This brief collects calculated values of elastic constant C12, elastic constant C33 and density for 12 crystals of space group P-3m1. All calculations were done with PET-OMat-S in UPET.

```
crystal    C12 (GPa)  C33 (GPa)  density (g/cm³)
SrCaMg2H8      27.74      54.53             1.53
Ga2FeF9        57.73     143.26             3.54
Cs2BaTiS4      29.63      59.35             3.99
MoSe2O9        30.90     223.53             4.38
Ba4HgSnS6     110.46      61.45             4.89
NaAgB2C2      100.59     185.60             4.95
LaSc2N3        86.99     343.58             5.48
Nb2SiN3       220.71     536.45             7.10
NiPt2Si6      126.69     160.37             7.36
NiAuSb2        68.50     162.08             9.91
Hf4In2CN       68.70     223.92            11.59
Ta2VC3        174.84     508.88            11.80
```

Among these crystals, Nb2SiN3 has the highest elastic constant C12 (220.71 GPa) and SrCaMg2H8 the lowest (27.74 GPa). In most cases, a crystal whose density is higher also has a higher elastic constant C12. The trend does not hold for NiAuSb2 and Ba4HgSnS6. Although NiAuSb2 has a higher density (9.91 g/cm³ versus 4.89 g/cm³), its elastic constant C12 is lower, at 68.50 GPa compared with 110.46 GPa.

Whether every crystal here can be made is beyond what these calculations show. Some of them exist only on paper.